Here we have 12 crystals of the CsCl type, and for each one the table lists the Drude plasma energy, product of resistivity and mean free path and mean nearest-neighbour distance, which we calculated with PBEsol in the unnamed code.

| crystal | Drude plasma energy (eV) | resistivity × mean free path (×10⁻¹⁶ Ω m²) | mean nearest-neighbour distance (Å) |
|---|---|---|---|
| NiW | 6.41 | 4.9 | 2.569 |
| MgPd | 7.56 | 8.1 | 2.723 |
| CaPd | 4.73 | 16.5 | 3.004 |
| TaAl | 6.24 | 6.9 | 2.768 |
| GaRu | 7.53 | 5.7 | 2.589 |
| InGe | 10.53 | 6.2 | 3.049 |
| ScCd | 4.16 | 11.3 | 3.019 |
| ZnCu | 9.76 | 7.0 | 2.520 |
| TiNb | 7.84 | 3.9 | 2.792 |
| VMo | 8.02 | 6.0 | 2.630 |
| BePd | 7.10 | 7.8 | 2.423 |
| InSb | 9.84 | 6.8 | 3.229 |

Mean nearest-neighbour distance and product of resistivity and mean free path don't seem to be connected in any clear way for these crystals. Among these crystals, InSb has the largest mean nearest-neighbour distance, 3.229 Å, while BePd has the smallest, 2.423 Å. If we go down the group in the series BePd 2.423 Å, MgPd 2.723 Å, CaPd 3.004 Å, the mean nearest-neighbour distance keeps rising. For InGe and ScCd the mean nearest-neighbour distance hardly differs (3.049 Å and 3.019 Å), while the product of resistivity and mean free path clearly does (6.2 ×10⁻¹⁶ Ω m² and 11.3 ×10⁻¹⁶ Ω m²).